**Minimum optical phonon frequency and volume per atom for crystals that contain gold**

The table below lists the minimum optical phonon frequency and volume per atom of 13 crystals that contain gold, calculated at the PBE+D3(BJ) level with the unnamed code.

| crystal | structure | min. optical phonon at Γ (cm⁻¹) | volume per atom (Å³) |
|---|---|---|---|
| Li3AgAuH5 | Imm2 | 31.67 | 9.22 |
| AuO2 | Cmcm | 45.55 | 14.13 |
| GaAuF4 | Cmmm | -45.81 | 15.27 |
| InAuF4 | Cmmm | -115.23 | 17.41 |
| Li3AgAuCl5 | Imm2 | -30.58 | 18.36 |
| Au2BrF | I4_1md | 45.31 | 22.16 |
| K2AuF5 | Cmcm | 18.72 | 22.82 |
| Au2BrCl | I4_1md | 28.75 | 26.33 |
| Au2ICl | Amm2 | 54.55 | 26.70 |
| AuBr | P4_2/ncm | 21.71 | 27.32 |
| Au2IBr | Amm2 | 45.44 | 27.97 |
| AuBr | I4_1/amd | 13.79 | 28.03 |
| AuBiBr4 | Cmmm | -31.72 | 32.66 |

The minimum optical phonon frequency and the volume per atom do not appear to be related in any consistent way here. A negative figure in the phonon frequency column marks an imaginary frequency. It follows that the structure is not stable in its present form.